Mean nearest-neighbour distance, formation energy and maximum zone-centre phonon frequency without LO shift of crystals that contain magnesium

With UPET, the mean nearest-neighbour distance, formation energy and maximum zone-centre phonon frequency without LO shift were computed at the PET-OMAD-S+D3(BJ) level for 8 crystals that contain magnesium, which are collected in the following table. Calculations like these leave open whether all of the crystals can be made, and some of them exist only on paper.

```
crystal,structure,mean nearest-neighbour distance (Å),formation energy (eV/atom),"max. phonon at Γ, no LO shift (cm⁻¹)"
Mg2ZnCdTe4,P3m1,2.70,-0.508,286.23
Mg2Cd2Te3Se,Fmm2,2.64,-0.582,284.23
MgZn2CdTe4,Pm,2.64,-0.393,282.24
Mg5Te3Se2,I-4m2,2.64,-0.910,303.76
Mg2Cd3Hg3Se8,P222,2.57,-0.514,300.78
Mg4TeSe2S,Pmm2,2.53,-1.132,340.11
Mg6TeSe3S2,P3m1,2.50,-1.190,377.53
MgZnCd2S4,Cm,2.38,-0.907,362.86
```

The mean nearest-neighbour distance ranges from 2.38 Å for MgZnCd2S4 to 2.70 Å for Mg2ZnCdTe4. The maximum zone-centre phonon frequency without LO shift and the mean nearest-neighbour distance largely run in opposite directions: the larger the mean nearest-neighbour distance, the lower the maximum zone-centre phonon frequency without LO shift in most cases. One deviation is found for Mg2ZnCdTe4 and MgZn2CdTe4. The mean nearest-neighbour distance is 2.70 Å for Mg2ZnCdTe4 and 2.64 Å for MgZn2CdTe4, while the maximum zone-centre phonon frequency without LO shift is 286.23 cm⁻¹ and 282.24 cm⁻¹, so the maximum zone-centre phonon frequency without LO shift of Mg2ZnCdTe4 is higher despite its larger mean nearest-neighbour distance.